A comparison of density of states near the Fermi level and mean nearest-neighbour distance across crystals of space group Immm

Calculations with PBEsol in VASP 6.6.1 provide the density of states near the Fermi level and mean nearest-neighbour distance of the 11 crystals of space group Immm shown in the table below.

| crystal | DOS within 0.2 eV of the Fermi level (states/eV per atom) | mean nearest-neighbour distance (Å) |
|---|---|---|
| AgAu2 | 0.26 | 2.854 |
| CrGe2S3 | 0.26 | 2.545 |
| Co2IrSi6 | 0.33 | 2.320 |
| ZrNb2CN2 | 0.40 | 2.215 |
| Ti3Mo2N5 | 0.41 | 2.086 |
| Ti2Nb3CN4 | 0.42 | 2.147 |
| TaNb2N3 | 0.44 | 2.172 |
| In3Ni | 0.45 | 2.688 |
| Ti2MoN3 | 0.45 | 2.090 |
| ZrVSi2 | 0.56 | 2.559 |
| BiSbTe3 | 0.63 | 3.103 |

BiSbTe3 stands at the upper end of the range, with a mean nearest-neighbour distance of 3.103 Å, and Ti3Mo2N5 at the lower end, with 2.086 Å. In these data, knowledge of the mean nearest-neighbour distance gives little indication of the density of states near the Fermi level. A similar mean nearest-neighbour distance does not guarantee a similar density of states near the Fermi level: CrGe2S3 and ZrVSi2, at 2.545 Å and 2.559 Å, have a density of states near the Fermi level of 0.26 states/eV per atom and 0.56 states/eV per atom respectively.